### Calculated distance to the site's neighbours and change in volume per atom of point defects in crystals that contain hafnium

Set: 7 point defects in crystals that contain hafnium. Quantities: distance to the site's neighbours and change in volume per atom. Source: HSE06 calculations in the unnamed code.

```
crystal,crystal structure,defect,mean distance to neighbours (Å),change in volume (%)
HfSiO4,I4_1/amd,"Ba-doped, cell of 48 atoms",2.4607,3.981
HfN,rock salt,"Pd-doped, cell of 32 atoms",2.4339,1.136
Hf3Si2,P4/mbm,"Al-doped, cell of 30 atoms",2.7796,0.564
HfNi2Si2,I4/mmm,"Ge-doped, cell of 45 atoms",2.3143,0.450
Hf2InN,P6_3/mmc,"Nb-doped, cell of 32 atoms",2.2468,-0.661
Hf5Te4,I4/m,"P-doped, cell of 27 atoms",2.6832,-1.141
HfB2,P6/mmm,"Ti-doped, cell of 24 atoms",2.4696,-1.670
```

- Of all entries, Al-doped Hf3Si2 shows the largest distance to the site's neighbours, 2.7796 Å. At the other end is Nb-doped Hf2InN, with 2.2468 Å.
- The distance to the site's neighbours and the change in volume per atom show no clear relation in this table.
- Ba-doped HfSiO4 and Ti-doped HfB2 have nearly the same distance to the site's neighbours, 2.4607 Å and 2.4696 Å. Their change in volume per atom differs clearly: 3.981 % against -1.670 %.